### Comparing crystals that contain hafnium by volume per atom, band gap, density and minimum optical phonon frequency

For each of 8 crystals that contain hafnium, the table gives the volume per atom, band gap, density and minimum optical phonon frequency, computed with vdW-DF using the SIESTA 5.4.2 code.

```json
[
  {"crystal": "SrHfO3", "structure": "I4/mcm", "volume per atom (Å³)": 14.34, "band gap (eV)": 4.04, "density (g/cm³)": 7.27, "min. optical phonon at Γ (cm⁻¹)": -82},
  {"crystal": "Zr3HfS8", "structure": "P-4m2", "volume per atom (Å³)": 21.79, "band gap (eV)": 0.93, "density (g/cm³)": 4.50, "min. optical phonon at Γ (cm⁻¹)": -80},
  {"crystal": "Zr3HfO8", "structure": "P-4m2", "volume per atom (Å³)": 11.93, "band gap (eV)": 4.02, "density (g/cm³)": 6.73, "min. optical phonon at Γ (cm⁻¹)": -44},
  {"crystal": "HfS2", "structure": "Pca2_1", "volume per atom (Å³)": 20.62, "band gap (eV)": 1.30, "density (g/cm³)": 6.51, "min. optical phonon at Γ (cm⁻¹)": 65},
  {"crystal": "HfO2", "structure": "I4_1/amd", "volume per atom (Å³)": 14.55, "band gap (eV)": 4.39, "density (g/cm³)": 8.01, "min. optical phonon at Γ (cm⁻¹)": 106},
  {"crystal": "HfSnO4", "structure": "Cmmm", "volume per atom (Å³)": 13.16, "band gap (eV)": 1.79, "density (g/cm³)": 7.59, "min. optical phonon at Γ (cm⁻¹)": 112},
  {"crystal": "HfTaC2", "structure": "P-4m2", "volume per atom (Å³)": 15.33, "band gap (eV)": 0.00, "density (g/cm³)": 10.38, "min. optical phonon at Γ (cm⁻¹)": 126},
  {"crystal": "HfNbC2", "structure": "P4/mmm", "volume per atom (Å³)": 12.22, "band gap (eV)": 0.00, "density (g/cm³)": 10.03, "min. optical phonon at Γ (cm⁻¹)": 178}
]
```

HfNbC2 has the highest minimum optical phonon frequency in the table, 178 cm⁻¹, and SrHfO3 the lowest minimum optical phonon frequency, -82 cm⁻¹. Where the minimum optical phonon frequency is higher, the density is usually higher as well. The comparison of HfS2 with SrHfO3 goes against the trend. With 65 cm⁻¹ to -82 cm⁻¹, HfS2 has the higher minimum optical phonon frequency, but with 6.51 g/cm³ to 7.27 g/cm³, its density is the lower of the two. Where the table gives a negative phonon frequency, it is really reporting an imaginary one. The structure in this form is therefore not stable.